I calculated the net spin moments per atom of 9 crystals that contain oxygen with LDA, using CP2K 2026.2, and collect the results in the table below. For the geometries, I used structures relaxed beforehand with a different method, PBE. The mean atomic mass is given for reference and comes from the chemical formula, not from any calculation.

```
crystal   structure  net moment per atom (μB)  mean atomic mass (u)
LaTiO3        P-3m1                     0.000                  47.0
Cu2SnO4      spinel                     0.000                  44.3
CrInO3          R3c                     0.600                  43.0
Ca3VSbO7       I4mm                     0.132                  33.7
MnFe2O4      spinel                     0.714                  32.9
Cu2SiO4    I4_1/amd                     0.000                  31.3
V3O4          Fd-3m                     0.239                  31.0
VO2            I4/m                     0.333                  27.6
MnAl2O4      spinel                     0.000                  24.7
```

Knowing the mean atomic mass of a crystal here gives no clear indication of its net spin moment per atom.